### Volume per atom, elastic constant C12 and minimum optical phonon frequency across crystals of space group F-43m that contain platinum, calculated values

I ran PET-OMat-S calculations in UPET 0.3.1 for 14 crystals of space group F-43m that contain platinum and collected their volume per atom, elastic constant C12 and minimum optical phonon frequency in the table below.

```
crystal   volume per atom (Å³)  C12 (GPa)  min. optical phonon at Γ (cm⁻¹)
LiTiFePt                13.316       81.3                           149.08
TiMnAlPt                13.709      125.0                           216.80
MnGaNiPt                13.716      179.9                           103.92
AlCoAgPt                14.463      153.1                           130.58
MnInNiPt                15.370      151.1                           100.06
TiMnTlPt                16.985       89.8                            99.03
LiMgPtSn                17.041       75.0                           112.81
ScZrPt4                 17.646      149.8                           −59.66
LuZrPt4                 18.035      146.6                           −57.14
CaZrPt4                 18.243      128.9                            13.29
YZrPt4                  18.297      139.7                           −46.12
ZrHfAlPt                18.422      109.5                            82.89
LaGdPt4                 19.762      117.0                            42.28
GdZnHgPt                20.586       77.7                            36.42
```

Crystals with a larger volume per atom tend to have a lower minimum optical phonon frequency, though not in every case. One exception is LaGdPt4: its volume per atom is larger than that of ScZrPt4 (19.762 Å³ against 17.646 Å³), yet its minimum optical phonon frequency is higher (42.28 cm⁻¹ against −59.66 cm⁻¹). The same happens with ZrHfAlPt and LuZrPt4. Although ZrHfAlPt has the larger volume per atom (18.422 Å³ versus 18.035 Å³), its minimum optical phonon frequency is higher: 82.89 cm⁻¹ against −57.14 cm⁻¹ for LuZrPt4. YZrPt4 and ZrHfAlPt differ little in volume per atom (18.297 Å³ versus 18.422 Å³) and clearly in minimum optical phonon frequency (−46.12 cm⁻¹ versus 82.89 cm⁻¹).

For the table of phonon frequencies, the convention I follow is that a negative number marks an imaginary frequency. An imaginary frequency indicates that this form of the structure is not stable.